**Calculated outward shift of the neighbours, gap between filled and empty levels and maximum shift of a host atom for point defects in crystals that contain molybdenum**

We start from a table of 10 point defects in crystals that contain molybdenum. The columns give the outward shift of the neighbours, gap between filled and empty levels and maximum shift of a host atom, which were obtained from GFN1-xTB calculations run in tblite.

| crystal | crystal structure | defect | mean outward shift of neighbours (Å) | gap between filled and empty levels (eV) | max. shift of a host atom (Å) |
|---|---|---|---|---|---|
| WMoSe2S2 | P-6m2 | Mo vacancy, cell of 23 atoms | -0.19 | 0.000 | 0.23 |
| Mo4TeSe7 | P3m1 | Mo vacancy (site 1 of 4), cell of 47 atoms | -0.18 | 0.000 | 0.48 |
| WMoSe4 | P-6m2 | Mo vacancy, −1.6% biaxial strain in the (0001) plane, cell of 23 atoms | -0.17 | 0.000 | 0.29 |
| W2Mo2TeSe7 | P3m1 | Se vacancy (site 5 of 7), cell of 35 atoms | -0.16 | 0.421 | 0.20 |
| WMoSeS3 | P3m1 | S vacancy (site 4 of 6), cell of 35 atoms | -0.14 | 0.466 | 0.16 |
| W2MoSe2S4 | Cm | Se vacancy (next to 1 Mo and 2 W), cell of 26 atoms | -0.09 | 0.933 | 0.18 |
| WMoS4 | Pm | S vacancy (site 2 of 4), cell of 35 atoms | -0.08 | 0.875 | 0.17 |
| W3MoS8 | P-6m2 | S vacancy (site 2 of 4), cell of 47 atoms | -0.06 | 0.203 | 0.07 |
| W3MoSe7S | P3m1 | S-on-Se antisite (site 7 of 7), cell of 36 atoms | -0.03 | 1.217 | 0.04 |
| W3MoSe8 | Pmm2 | Mo-on-W antisite (site 1 of 3), cell of 24 atoms | 0.03 | 1.207 | 0.03 |

As a rule, outward shift of the neighbours and gap between filled and empty levels move together in this table. A larger outward shift of the neighbours tends to come with a larger gap between filled and empty levels, though not in every case. A departure from this is found for the S vacancy in W3MoS8 and the S vacancy in WMoSeS3. Although the outward shift of the neighbours of the S vacancy in W3MoS8 is larger (-0.06 Å versus -0.14 Å), its gap between filled and empty levels is smaller (0.203 eV versus 0.466 eV).